The table lists 19 films with (10-10) faces with their minimum direct gap, ionisation energy and electron affinity, calculated with PBEsol in GPAW. The crystal structures had been relaxed beforehand with PBE.

```
crystal          crystal structure                     film  minimum direct gap (eV)  ionisation energy (eV)  electron affinity (eV)
Sc2GaN3(10-10)               P-3m1                    5.5 Å                      2.2                   5.424                     3.4
Cd3Te2Se(10-10)                  –  12 Å, Se at the surface                      1.1                   5.638                     4.6
Li4BrCl3(10-10)                  –  14 Å, Br at the surface                      4.7                   6.829                     2.1
CdSe(10-10)               wurtzite                   15.2 Å                      0.9                   5.736                     4.8
CsTlI2(10-10)                P-3m1                    4.5 Å                      2.8                   5.444                     2.7
CdTe(10-10)                      –  12 Å, Te at the surface                      1.2                   5.375                     4.2
ZnSe(10-10)               wurtzite                    7.0 Å                      1.8                   5.804                     4.0
LiCl(10-10)                      –  14 Å, Cl at the surface                      5.7                   7.483                     1.8
SiGe(10-10)               wurtzite         10.3 Å, H-capped                      0.9                   4.297                     3.4
Ga3AlN4(10-10)                   –  11 Å, Al at the surface                      1.8                   5.518                     3.9
Si(10-10)                 P6_3/mmc          6.7 Å, H-capped                      1.0                   4.667                     3.7
ZnO(10-10)                wurtzite                   11.4 Å                      0.9                   5.904                     5.1
GaAs(10-10)               wurtzite                   10.5 Å                      0.9                   4.966                     4.1
MgTe(10-10)               wurtzite                    8.0 Å                      2.4                   5.973                     3.5
LiMgP(10-10)                 P-62m                   11.3 Å                      0.8                   3.830                     3.3
InP(10-10)                wurtzite                   14.6 Å                      0.9                   5.132                     4.3
ZnS(10-10)                wurtzite                   10.0 Å                      2.1                   6.042                     3.9
SiO2(10-10)                 P3_121                   15.9 Å                      2.5                   7.487                     5.0
Sc2InN3(10-10)               P-3m1                    8.5 Å                      0.4                   3.778                     3.5
```

A larger minimum direct gap tends to go with a higher ionisation energy, though not in every case. Sc2GaN3(10-10) and ZnO(10-10) run against this. Sc2GaN3(10-10) has the larger minimum direct gap (2.2 eV against 0.9 eV), but its ionisation energy, 5.424 eV, is lower than the 5.904 eV of ZnO(10-10). Split by whether they contain lithium, the crystals give mean minimum direct gaps of 3.7 eV (3 crystals) and 1.5 eV (the rest). The minimum direct gap of LiCl(10-10), 5.7 eV, is the largest minimum direct gap in the table. At the other end stands Sc2InN3(10-10) with 0.4 eV.